# Results for crystals that contain silicon: volume per atom and elastic constant C44

This memo covers 14 crystals that contain silicon. For each one the table gives volume per atom and elastic constant C44, as calculated with PET-OMat-S in UPET.

```
crystal,structure,volume per atom (Å³),C44 (GPa)
ZnSiO3,R-3,9.3,21
VIrSi,half-Heusler,15.8,93
ZnSi2GeP4,I-4,20.2,13
Si7Ge2Sn,R3m,22.4,44
NbSi4C5,P3m1,11.3,60
Ti2NiSi6,I4/mmm,15.3,105
Si8GeC,R3m,18.6,56
Si6SnPb,R3m,24.3,32
LiFe6Si4,R-3m,11.8,56
Pt2Ir2SiGe,P3m1,15.7,84
Ni5Pt3Si4,P3m1,12.8,58
TiCoRuSi6,I4mm,14.8,109
PdSi,P2_13,14.5,22
Zr3W2Si3,P6_3/mcm,17.1,66
```

There is no obvious pattern connecting elastic constant C44 with volume per atom in the table. The highest elastic constant C44 in the table belongs to TiCoRuSi6, at 109 GPa, and the lowest to ZnSi2GeP4, at 13 GPa.

These results say nothing about whether each crystal can be made. A few of them exist only on paper.